Maximum atomic spin moments for crystals of space group I4/mmm

For 12 crystals of space group I4/mmm, the maximum atomic spin moments were calculated with r2SCAN in the unnamed code. The values are given below. Prior to these calculations, all structures had been relaxed with PBE. The mean atomic mass requires no calculation beyond the formula.

```
crystal     max. spin moment of an atom (μB)  mean atomic mass (u)
BaMnBiSb                               4.168                130.75
BaMnSb2                                4.131                108.95
BaMnBiAs                               4.045                119.04
SrMnBiAs                               3.986                106.61
BaMnBiP                                3.873                108.06
Fe14CoNiN4                             3.084                 47.77
Nd2PdO4                                2.909                 65.56
Fe2Ni                                  2.899                 56.79
CrTl2Pb2O6                             1.474                 88.29
K2NiO2                                 1.284                 33.78
Rb2NiO2                                1.279                 52.33
Ba2CuI2Cl4                             0.576                 81.53
```

Where the mean atomic mass is higher, the maximum atomic spin moment is mostly larger too. An exception is Ba2CuI2Cl4: its mean atomic mass is higher than that of Fe14CoNiN4 (81.53 u against 47.77 u), yet its maximum atomic spin moment is smaller (0.576 μB against 3.084 μB). The largest maximum atomic spin moment in the table is found for BaMnBiSb (4.168 μB), the smallest for Ba2CuI2Cl4 (0.576 μB).